**Calculated band gap, volume per atom and formation energy for crystals of space group I4mm that contain antimony**

This table covers 8 crystals of space group I4mm that contain antimony. It shows band gap, volume per atom and formation energy. Each value is an LDA result from SIESTA.

```
crystal     band gap (eV)  volume per atom (Å³)  formation energy (eV/atom)
TaSbO5               1.56                  18.3                      -2.069
Ca4SbPO              1.01                  22.4                      -1.905
Bi3SbBr4O4           1.52                  19.6                      -1.488
BiSb3Br4O4           1.37                  19.1                      -1.427
Ba4BiSb              0.00                  40.2                      -0.960
Sr4BiSb              0.00                  35.4                      -0.957
K4Mg4SbAs3           1.22                  26.5                      -0.740
K4Mg4Sb3As           1.24                  28.8                      -0.685
```

There is a tendency here. Crystals with a larger volume per atom mostly show a smaller band gap. Not every crystal fits. K4Mg4Sb3As has a larger volume per atom than Ca4SbPO (28.8 Å³ against 22.4 Å³), but a larger band gap (1.24 eV against 1.01 eV). At the top of the range is Ba4BiSb, with the largest volume per atom: 40.2 Å³. At the bottom is TaSbO5, with 18.3 Å³.